### Sheets that contain hafnium: ionisation energy, electron affinity and band gap

Here we compare 15 sheets that contain hafnium. We calculate their ionisation energy, electron affinity and band gap with PBE0@PBE, using GPAW 26.7.0. The structures come from an earlier relaxation with PBE+D3(BJ).

| crystal | form | ionisation energy (eV) | electron affinity (eV) | band gap (eV) |
|---|---|---|---|---|
| HfS3 | single layer | 6.837 | 4.12 | 2.72 |
| HfSn2Se6 | single layer | 6.690 | 5.01 | 1.68 |
| ZrHf2S6 | 2 layers | 7.205 | 4.57 | 2.63 |
| Hf2SnSe3S3 | 2 layers | 6.745 | 4.93 | 1.81 |
| HfSe2 | 4 layers | 6.244 | 4.46 | 1.78 |
| Zr2HfSe6 | 2 layers | 6.244 | 4.47 | 1.77 |
| ZrHfS4 | 3 layers | 7.226 | 4.63 | 2.60 |
| ZrHf3S8 | single layer | 7.263 | 4.49 | 2.78 |
| Hf3Se2S4 | 2 layers | 6.661 | 4.49 | 2.17 |
| HfS2 | 3 layers | 7.205 | 4.54 | 2.66 |
| HfPtS4 | 2 layers | 6.917 | 4.67 | 2.25 |
| ZrHfSeS3 | 2 layers | 6.830 | 4.55 | 2.28 |
| ZrHf2Se4S2 | single layer | 6.446 | 4.41 | 2.04 |
| ZrHfSe2S2 | single layer | 6.611 | 4.51 | 2.11 |
| ZrHf3Se4S4 | single layer | 6.549 | 4.34 | 2.21 |

The band gap is largest for ZrHf3S8 and smallest for HfSn2Se6: 2.78 eV against 1.68 eV. On the whole, the crystals with the higher ionisation energy also have the larger band gap. The tendency fails for HfSn2Se6 against ZrHf2Se4S2: the ionisation energy of HfSn2Se6 is higher (6.690 eV versus 6.446 eV), and still its band gap is smaller (1.68 eV versus 2.04 eV). Compare also Hf2SnSe3S3 and ZrHf3Se4S4: the ionisation energy is 6.745 eV for Hf2SnSe3S3 and 6.549 eV for ZrHf3Se4S4, so Hf2SnSe3S3 has the higher ionisation energy. The band gap, however, is smaller for Hf2SnSe3S3 (1.81 eV) than for ZrHf3Se4S4 (2.21 eV). If we take the 9 crystals that contain selenium, their band gap averages 1.98 eV. The rest average 2.61 eV. Compare HfSn2Se6 and Hf3Se2S4. Their ionisation energy nearly matches (6.690 eV, 6.661 eV), while the band gap clearly differs (1.68 eV, 2.17 eV).